# Crystals of space group C2/m: Poisson's ratio, Young's modulus, bulk modulus and minimum optical phonon frequency

This table holds Poisson's ratio, Young's modulus, bulk modulus and minimum optical phonon frequency for 6 crystals of space group C2/m, all calculated in MACE at the MACE-MPA-0 level.

```
crystal     Poisson's ratio  Young's modulus (GPa)  bulk modulus (GPa)  min. optical phonon at Γ (cm⁻¹)
ZrTi2MoGe4           0.3281                    119              115.85                            74.13
FeCo3                0.3400                    153              158.96                            98.78
Co4NiPt2             0.3133                    247              220.35                            80.28
Pd2RhIr              0.3080                    274              237.98                            98.93
ReMo4                0.3375                    301              309.18                           106.91
Nb2W5                0.3345                    321              322.72                           136.55
```

Minimum optical phonon frequency ranges from 74.13 cm⁻¹ for ZrTi2MoGe4 to 136.55 cm⁻¹ for Nb2W5. Crystals with a higher minimum optical phonon frequency mostly have a higher bulk modulus as well. FeCo3 and Co4NiPt2 break the pattern. Minimum optical phonon frequency: 98.78 cm⁻¹ for FeCo3, 80.28 cm⁻¹ for Co4NiPt2. Bulk modulus: 158.96 GPa for FeCo3, 220.35 GPa for Co4NiPt2, so the bulk modulus of FeCo3 is lower.